The table lists the ionisation energy and minimum direct gap of 12 films that contain yttrium, calculated with PBE in GPAW. Prior relaxation of the structures used PBEsol.

```
crystal,crystal structure,film,ionisation energy (eV),minimum direct gap (eV)
YScInN3(001),–,"10 Å, Y at the surface",2.82,0.52
YAgTe2(100),P-42_1m,13.8 Å,5.33,0.89
Y2Al4Ga3N9(010),–,"14 Å, Y at the surface",2.88,1.10
Y2ScGaN4(11-20),–,"8 Å, Ga at the surface",3.43,1.36
Y2ScAlN4(11-20),–,"8 Å, Al at the surface",3.42,1.46
Y2ScBiN4(11-20),–,"8 Å, Bi at the surface",3.10,1.49
YGaO3(001),C2/m,18.1 Å,6.64,1.73
YScIn2N4(010),–,"9 Å, Y at the surface",3.43,1.96
Na2YBiS4(11-20),–,"8 Å, Y at the surface",5.01,2.81
YNbO4(010),P2/c,10.8 Å,7.02,3.33
Y2HfSiO7(010),Cm,4.6 Å,4.74,3.40
Na3YCl6(11-20),R-3,10.5 Å,6.94,4.30
```

In most cases, the minimum direct gap is larger where the ionisation energy is higher. Compared with Y2ScBiN4(11-20), YAgTe2(100) has a higher ionisation energy, 5.33 eV against 3.10 eV, and nevertheless a smaller minimum direct gap, 0.89 eV against 1.49 eV.